### Band gaps for a set of crystals of space group Cm that contain selenium

The band gaps of 9 crystals of space group Cm that contain selenium were calculated with GPAW 26.7.0 at the PBE level and are collected in the table. The crystal structures had been relaxed beforehand with r2SCAN. Note on the columns: the mean atomic mass is taken from the formula, not calculated. PBE usually gives band gaps below the measured values.

```
crystal     band gap (eV)  mean atomic mass (u)
Mg2SeS                2.9                 39.91
Mg3ZnSeS3             2.6                 39.18
Mg4TeSeS2             2.0                 45.99
MgCd2Te2Se            1.0                 97.22
ZnIn2TeSe3            0.7                 94.22
ZnIn2Te3Se            0.6                108.11
Cd2TeSe               0.5                107.85
SnPb2Te2Se            0.4                144.55
Hg7Te5Se2             0.0                157.15
```

The band gap ranges from 0.0 eV for Hg7Te5Se2 to 2.9 eV for Mg2SeS. Crystals with a higher mean atomic mass tend to have a smaller band gap.

One exception is Mg2SeS, whose mean atomic mass of 39.91 u is higher than the 39.18 u of Mg3ZnSeS3, whilst its band gap, 2.9 eV, is larger than 2.6 eV. Of the crystals listed, 3 contain sulfur. Their mean band gap is 2.5 eV, compared with 0.5 eV for the rest.